Calculated formation energy and density of crystals that contain silicon

For 8 crystals that contain silicon, the formation energy and density were calculated in GPAW at the PBEsol level and are listed in the table.

| crystal | structure | formation energy (eV/atom) | density (g/cm³) |
|---|---|---|---|
| Si3Bi4O12 | I-43d | −2.04 | 6.77 |
| Ti8Si7Ge | Fmmm | −0.60 | 4.72 |
| VCoSi | P-62m | −0.59 | 6.48 |
| NbW3Si8 | P2/m | −0.48 | 8.81 |
| Ti4SiC | Imma | −0.31 | 4.22 |
| WSiGe | Pmmn | −0.23 | 11.11 |
| HfSi5Ge6 | P-4m2 | 0.16 | 4.65 |
| Si3Ge5Pb3C | P3m1 | 0.44 | 6.25 |

No clear trend connects the formation energy with the density here. Of all entries, WSiGe reaches the highest density with 11.11 g/cm³, while Ti4SiC stays at 4.22 g/cm³, the lowest value listed.